Calculated values: band gap, mean nearest-neighbour distance and formation energy of crystals that contain barium

For 10 crystals that contain barium, the table gives the band gap, mean nearest-neighbour distance and formation energy as calculated with SCAN+rVV10 in VASP 6.6.1.

| crystal | structure | band gap (eV) | mean nearest-neighbour distance (Å) | formation energy (eV/atom) |
|---|---|---|---|---|
| BaPt | NiAs type | 0.000 | 2.94 | −0.931 |
| BaCaSn2O6 | P4/mmm | 2.051 | 2.20 | −2.483 |
| Ba4SrO5 | I4/m | 2.432 | 2.65 | −2.913 |
| Ba4CaO5 | I4/m | 2.475 | 2.56 | −2.919 |
| Ba4PbO5 | I4/m | 2.491 | 2.69 | −2.537 |
| Ba4CdO5 | I4/m | 2.582 | 2.53 | −2.510 |
| BaCN2 | R-3m | 3.032 | 1.62 | −0.996 |
| Ba2LuSbO6 | Fm-3m | 4.309 | 2.20 | −3.073 |
| Ba2YSbO6 | Fm-3m | 4.710 | 2.21 | −3.085 |
| Ba2LaSbO6 | Fm-3m | 4.930 | 2.23 | −2.987 |

- Among these crystals, Ba2LaSbO6 has the largest band gap, at 4.930 eV, and BaPt the smallest band gap, at 0.000 eV.
- A larger band gap mostly goes with a lower formation energy.
- BaCN2 runs against this tendency: its band gap is larger than that of Ba4SrO5 (3.032 eV vs. 2.432 eV), but its formation energy is higher (−0.996 eV/atom vs. −2.913 eV/atom).
- The 3 crystals that contain antimony have a mean band gap of 4.650 eV, the others one of 2.152 eV.